For 11 crystals that contain oxygen, I calculated the volume per atom, band gap and density with optB88-vdW in CP2K. The results are in the table below. The column for mean atomic mass requires no calculation, since it follows from the formula.

```
crystal	structure	volume per atom (Å³)	band gap (eV)	density (g/cm³)	mean atomic mass (u)
Sr2TiNbO6	P4/mmm	12.86	0.00	5.3	41.2
TiO2	P4_2/nmc	10.03	2.44	4.4	26.6
SiO2	CdI2 type	9.26	5.84	3.6	20.0
Ti3GeO8	P3m1	23.87	3.43	2.0	28.7
OsO3	ReO3 type	13.19	0.00	7.5	59.6
GaInCdO4	R3m	13.35	0.53	6.4	51.6
BaSrO2	P4/mmm	19.67	2.27	5.4	64.2
Sr3CdO4	Pm-3m	16.45	0.55	5.5	54.9
ZnGeSn2O4	P4mm	17.87	1.48	5.1	54.9
Nb2O5	Pmmn	14.37	2.19	4.4	38.0
LiCuO2	C2/m	9.69	0.57	4.4	25.6
```

There is a general tendency for the band gap to be smaller where the density is higher. This does not hold for BaSrO2 and LiCuO2. The density of BaSrO2 is higher, at 5.4 g/cm³ against 4.4 g/cm³, but its band gap is larger, at 2.27 eV against 0.57 eV. Comparing Sr3CdO4 with Sr2TiNbO6 gives a further counterexample: the density is 5.5 g/cm³ for Sr3CdO4 and 5.3 g/cm³ for Sr2TiNbO6, whereas the band gap is 0.55 eV for Sr3CdO4 and 0.00 eV for Sr2TiNbO6, so the band gap of Sr3CdO4 is larger despite its higher density.